## Calculated density and volume per atom of crystals of space group R-3m

This table gives density and volume per atom for 13 crystals of space group R-3m. They were computed in VASP at the PBE level. Mean atomic masses come from the formulas, not from the calculations.

| crystal | mean atomic mass (u) | density (g/cm³) | volume per atom (Å³) |
|---|---|---|---|
| MnO2 | 28.98 | 4.01 | 12.0 |
| NaGa2F3 | 36.57 | 3.51 | 17.3 |
| VS | 41.50 | 4.96 | 13.9 |
| Ga2SnO3 | 51.03 | 5.87 | 14.4 |
| Si2Sn | 58.29 | 4.93 | 19.6 |
| Ge2Se3 | 76.43 | 5.29 | 24.0 |
| Ru2S | 78.07 | 9.01 | 14.4 |
| Sr6MgAg | 82.24 | 2.79 | 49.0 |
| Nb | 92.91 | 8.34 | 18.5 |
| BaAl2Os | 95.38 | 6.39 | 24.8 |
| Sn3As | 107.76 | 6.68 | 26.8 |
| SmAgTe2 | 128.36 | 7.04 | 30.3 |
| Ta4W | 181.53 | 16.93 | 17.8 |

Crystals with a higher mean atomic mass mostly have a larger volume per atom as well. Ta4W departs from this pattern relative to Sr6MgAg. Its mean atomic mass is higher, 181.53 u against 82.24 u, while its volume per atom is smaller, 17.8 Å³ against 49.0 Å³. The volume per atom is largest for Sr6MgAg (49.0 Å³) and smallest for MnO2 (12.0 Å³).